FLEUR calculations with LDA gave the degree of spin polarisation near the Fermi level, maximum atomic spin moment and density of states near the Fermi level of the 7 crystals that contain antimony tabulated below. The structures used here are those relaxed with PBE. These calculations say nothing about whether every crystal listed can be made. Some of them exist only on paper.

```
crystal	degree of spin polarisation (%)	max. spin moment of an atom (μB)	DOS within 0.2 eV of the Fermi level (states/eV per atom)
ErSb (rock salt)	94.5	2.5	8.393
Ce2Sb (I4/mmm)	53.3	0.9	4.102
FeSbAsS (P4/nmm)	47.8	1.6	0.760
Mn6AlBSb (P-6)	31.6	2.2	1.142
MnPd2Sb (Heusler)	19.2	3.9	0.456
Fe2Cu2SbAs (P4mm)	16.9	2.2	0.700
LaMnSbO (P4/nmm)	1.3	3.1	0.838
```

Crystals with a higher degree of spin polarisation near the Fermi level mostly have a higher density of states near the Fermi level. Against this, MnPd2Sb has a higher degree of spin polarisation near the Fermi level than LaMnSbO (19.2 % against 1.3 %) but a lower density of states near the Fermi level (0.456 states/eV per atom against 0.838 states/eV per atom). Averaged over the 3 crystals that contain manganese, the density of states near the Fermi level is 0.812 states/eV per atom. Over the others it is 3.489 states/eV per atom.